# Table of crystals of three elements with volume per atom and density of states near the Fermi level

The numbers below are calculated, not measured: volume per atom and density of states near the Fermi level for 15 crystals of three elements, obtained with PBEsol in VASP.

```json
[
  {"crystal": "GeSn2Pb7", "structure": "Imm2", "volume per atom (Å³)": 37.90, "DOS within 0.2 eV of the Fermi level (states/eV per atom)": 0.23},
  {"crystal": "NdTlTe2", "structure": "R-3m", "volume per atom (Å³)": 34.43, "DOS within 0.2 eV of the Fermi level (states/eV per atom)": 1.49},
  {"crystal": "ScNbSn4", "structure": "F222", "volume per atom (Å³)": 21.28, "DOS within 0.2 eV of the Fermi level (states/eV per atom)": 0.41},
  {"crystal": "BaNi2As2", "structure": "I4/mmm", "volume per atom (Å³)": 19.47, "DOS within 0.2 eV of the Fermi level (states/eV per atom)": 0.76},
  {"crystal": "ZrPtGe2", "structure": "Pmn2_1", "volume per atom (Å³)": 17.37, "DOS within 0.2 eV of the Fermi level (states/eV per atom)": 0.38},
  {"crystal": "InPd2Ge", "structure": "Pmn2_1", "volume per atom (Å³)": 17.17, "DOS within 0.2 eV of the Fermi level (states/eV per atom)": 0.31},
  {"crystal": "InAuPd2", "structure": "P-3m1", "volume per atom (Å³)": 16.70, "DOS within 0.2 eV of the Fermi level (states/eV per atom)": 0.45},
  {"crystal": "Ti3Ga4Mo3", "structure": "Amm2", "volume per atom (Å³)": 15.20, "DOS within 0.2 eV of the Fermi level (states/eV per atom)": 0.43},
  {"crystal": "Mg3SiO", "structure": "Imma", "volume per atom (Å³)": 14.68, "DOS within 0.2 eV of the Fermi level (states/eV per atom)": 0.07},
  {"crystal": "NiRh2Ge3", "structure": "P-3m1", "volume per atom (Å³)": 13.56, "DOS within 0.2 eV of the Fermi level (states/eV per atom)": 0.53},
  {"crystal": "Co2AgRh", "structure": "P3m1", "volume per atom (Å³)": 12.90, "DOS within 0.2 eV of the Fermi level (states/eV per atom)": 0.78},
  {"crystal": "Ti2SiC", "structure": "R-3m", "volume per atom (Å³)": 12.74, "DOS within 0.2 eV of the Fermi level (states/eV per atom)": 0.46},
  {"crystal": "Hf2VC3", "structure": "P-3m1", "volume per atom (Å³)": 11.02, "DOS within 0.2 eV of the Fermi level (states/eV per atom)": 0.39},
  {"crystal": "TiCoO3", "structure": "R-3", "volume per atom (Å³)": 9.91, "DOS within 0.2 eV of the Fermi level (states/eV per atom)": 0.65},
  {"crystal": "B3AsN2", "structure": "Imm2", "volume per atom (Å³)": 8.14, "DOS within 0.2 eV of the Fermi level (states/eV per atom)": 0.02}
]
```

For these crystals, knowing the density of states near the Fermi level doesn't tell you much about the volume per atom. The largest volume per atom in the table belongs to GeSn2Pb7 (37.90 Å³). The smallest belongs to B3AsN2 (8.14 Å³).